Results for films with (110) faces: maximum atomic spin moment and density of states near the Fermi level

Calculations with PW91 in FLEUR gave the maximum atomic spin moment and density of states near the Fermi level of 6 films with (110) faces, which are listed in the table. The calculations used structures relaxed beforehand with PBEsol.

```
crystal	crystal structure	film	max. spin moment of an atom (μB)	DOS within 0.2 eV of the Fermi level (states/eV per atom)
FeRh(110)	CsCl type	8.4 Å	3.219	0.9
Fe2PdPt(110)	Pmmm	8.7 Å	3.042	0.9
FeNi(110)	P4/mmm	5.2 Å	2.920	1.0
Fe2CoNi(110)	P4/mmm	8.1 Å	2.898	0.8
FeCo(110)	CsCl type	11.9 Å	2.854	0.7
ZrCrN2(110)	P4/mmm	8.8 Å	2.634	0.3
```

- FeNi(110) had the highest density of states near the Fermi level, at 1.0 states/eV per atom, and ZrCrN2(110) the lowest, at 0.3 states/eV per atom.
- A larger maximum atomic spin moment tended to go with a higher density of states near the Fermi level.
- FeRh(110) (maximum atomic spin moment 3.219 μB, density of states near the Fermi level 0.9 states/eV per atom) and FeNi(110) (maximum atomic spin moment 2.920 μB, density of states near the Fermi level 1.0 states/eV per atom) did not fit: the crystal with the larger maximum atomic spin moment had the lower density of states near the Fermi level.